The table below lists the formation energy and band gap of 9 crystals of four elements. All values were calculated with HSE06 in the unnamed plane-wave code.

| crystal | formation energy (eV/atom) | band gap (eV) |
|---|---|---|
| AlIn3As3N (P3m1) | −0.14 | 0.0 |
| AlIn5Sb3As3 (P3m1) | −0.28 | 0.0 |
| Ti6TaCu4Mo (I4/mmm) | 0.05 | 0.0 |
| Ta2V2CN (P3m1) | −0.79 | 0.0 |
| Zr2TiSiO8 (Cmm2) | −3.16 | 3.9 |
| BeAg2SnS4 (I-4) | −0.54 | 2.1 |
| Mg2CdSeS2 (Cmc2_1) | −1.28 | 3.4 |
| BaSrZn2O4 (Amm2) | −2.11 | 3.8 |
| AlGaCu2O4 (R-3m) | −1.80 | 2.9 |

Crystals with a higher formation energy tend to have a smaller band gap. BeAg2SnS4 and Ta2V2CN form an exception. The formation energy of BeAg2SnS4 (−0.54 eV/atom) is higher than that of Ta2V2CN (−0.79 eV/atom). Even so, the band gap of BeAg2SnS4 (2.1 eV) is larger than that of Ta2V2CN (0.0 eV). A mean band gap of 3.5 eV holds for the 3 crystals that contain oxygen. The rest have a mean of 0.9 eV.